### Change in volume per atom and distance to the site's neighbours of point defects in crystals that contain silver

The unnamed code was used to calculate change in volume per atom and distance to the site's neighbours at the PBE level for 12 point defects in crystals that contain silver, and the table reports the values obtained.

```
crystal,crystal structure,defect,change in volume (%),mean distance to neighbours (Å)
Al2CuAg,P2/m,"25% Ge, +2.4% biaxial strain in the (001) plane",1.4,2.830
AgSe,zinc blende,"Cd-doped, cell of 32 atoms",0.8,2.674
Zn2InAgSe4,Cm,"Sn-doped, cell of 32 atoms",0.7,2.723
Cs2YAgF6,Fm-3m,"Au-doped, cell of 40 atoms",0.6,2.529
TiZn3AgP4,P-43m,"S-doped, cell of 36 atoms",0.1,2.546
In3Ag2Au3Pd4,Imm2,11.1% Hg,0.0,2.940
ScAg2,I4/mmm,11.1% Hf,-0.2,2.935
Ag,fcc,3.7% Pd,-0.4,2.913
CuAg11Sn4,Fmm2,"As-doped, cell of 32 atoms",-0.8,2.978
TaAgS3,Cmcm,16.7% P,-0.8,2.521
Na2AgBi3S6,C2/m,"Zn-doped, cell of 24 atoms",-3.4,2.654
AgSbO3,Fd-3m,"P-doped, cell of 40 atoms",-4.2,1.752
```

The largest change in volume per atom in the table belongs to Al2CuAg with 25% Ge (1.4 %), the smallest to P-doped AgSbO3 (-4.2 %). Sorting the entries by change in volume per atom does not produce any recognizable order in distance to the site's neighbours.